## A table of defect formation energy, outward shift of the neighbours and maximum shift of a host atom for point defects in crystals that contain silicon

Here we have 10 point defects in crystals that contain silicon, and for each one the table lists the defect formation energy, outward shift of the neighbours and maximum shift of a host atom, all calculated with PET-MAD-S 1.6 in UPET.

| crystal | crystal structure | defect | defect formation energy (eV) | mean outward shift of neighbours (Å) | max. shift of a host atom (Å) |
|---|---|---|---|---|---|
| Pt4Si3Ge | Pmc2_1 | Si vacancy (site 2 of 3), cell of 31 atoms | 1.28 | 0.022 | 0.11 |
| Si6GeSn | P-42m | Sn-on-Si antisite (next to 1 Ge, 2 Si and 1 Sn), cell of 32 atoms | 0.40 | 0.167 | 0.17 |
| HfTi3Si8 | C222 | Hf-on-Ti antisite (site 1 of 2), cell of 24 atoms | 0.37 | 0.055 | 0.07 |
| Si5GeSn2 | P-42m | Sn-on-Ge antisite, cell of 32 atoms | 0.24 | 0.141 | 0.14 |
| Si2GeC | Pmn2_1 | Ge-on-C antisite, cell of 32 atoms | 0.46 | 0.319 | 0.34 |
| Si7Ge | R3 | Ge-on-Si antisite (site 1 of 3), cell of 32 atoms | -1.58 | 0.045 | 0.06 |
| Ta5Si3 | I4/mcm | Si vacancy (10-fold site), cell of 31 atoms | 3.85 | -0.013 | 0.05 |
| Si2GeSnC2 | Cm | Sn-on-Ge antisite, cell of 36 atoms | 1.35 | 0.124 | 0.15 |
| SiGe | Pmna | Si-on-Ge antisite, −3% biaxial strain in the (001) plane, cell of 32 atoms | -0.08 | -0.041 | 0.04 |
| CoSi2 | fluorite | Si-on-Co antisite, cell of 24 atoms | 1.38 | 0.154 | 0.15 |

Nothing in the table has a maximum shift of a host atom above that of the Ge-on-C antisite in Si2GeC, 0.34 Å, or below that of the Si-on-Ge antisite in SiGe, 0.04 Å. Most of the time, the crystal with the larger maximum shift of a host atom is also the one with the larger outward shift of the neighbours. One exception is the Si vacancy in Pt4Si3Ge against the Hf-on-Ti antisite in HfTi3Si8: the Si vacancy in Pt4Si3Ge has the larger maximum shift of a host atom (0.11 Å against 0.07 Å), yet its outward shift of the neighbours is smaller, 0.022 Å against 0.055 Å. Every defect is neutral. Its energy is for atoms exchanged with the pure elements.